For 11 crystals with the Heusler structure, we calculated the transverse speed of sound and density of states near the Fermi level with r2SCAN, using GPAW, and the results are collected in the table below.

| crystal | transverse speed of sound (km/s) | DOS within 0.2 eV of the Fermi level (states/eV per atom) |
|---|---|---|
| LiIn2Rh | 2.21 | 0.4 |
| LiMgPd2 | 2.35 | 0.2 |
| LiSc2Rh | 2.45 | 0.6 |
| Sc2ZnPd | 2.64 | 0.6 |
| LiRu2W | 2.77 | 0.7 |
| ZrAlCu2 | 2.81 | 0.3 |
| LiGa2Co | 2.94 | 0.5 |
| Ca2LiGa | 3.09 | 0.5 |
| MnGaCo2 | 3.41 | 0.7 |
| MnCo2Ge | 3.50 | 0.3 |
| MnCo2Si | 4.11 | 0.3 |

Sorting the crystals by transverse speed of sound brings no visible order to their density of states near the Fermi level.